The table covers 8 crystals of three elements. Their mean nearest-neighbour distance, density and minimum direct gap were not measured but calculated, using PBE as implemented in Quantum ESPRESSO 7.5. Mean atomic masses were taken from the formulas, not from the calculations.

\begin{tabular}{lrrrrr}
\hline
crystal & structure & mean nearest-neighbour distance (Å) & density (g/cm³) & minimum direct gap (eV) & mean atomic mass (u) \\
\hline
LiNO2 & Imm2 & 1.5150 & 2.051 & 2.3 & 13.2 \\
Al3PN2 & Cmc2\_1 & 1.9962 & 2.918 & 2.6 & 23.3 \\
Na3IO & Pm-3m & 2.5619 & 3.321 & 2.0 & 42.4 \\
Cs2BrCl & R-3m & 3.5865 & 3.357 & 4.4 & 95.3 \\
WSiO5 & I4mm & 1.7273 & 4.595 & 1.7 & 41.7 \\
LaHO & Fddd & 2.4099 & 4.909 & 2.4 & 52.0 \\
Zn3CdSe4 & P3m1 & 2.5040 & 5.181 & 0.8 & 78.1 \\
Cu2IBr & R3m & 2.5248 & 5.394 & 0.6 & 83.5 \\
\hline
\end{tabular}

At the two ends of the range of mean nearest-neighbour distance stood Cs2BrCl with 3.5865 Å and LiNO2 with 1.5150 Å. A larger mean nearest-neighbour distance tended to go with a higher mean atomic mass in this table. Not every pair followed it. Na3IO had a larger mean nearest-neighbour distance than Zn3CdSe4 (2.5619 Å against 2.5040 Å), but a mean atomic mass of 42.4 u, which was lower than the 78.1 u of Zn3CdSe4. Na3IO and Cu2IBr had nearly the same mean nearest-neighbour distance (2.5619 Å and 2.5248 Å) but clearly different mean atomic masses (42.4 u and 83.5 u).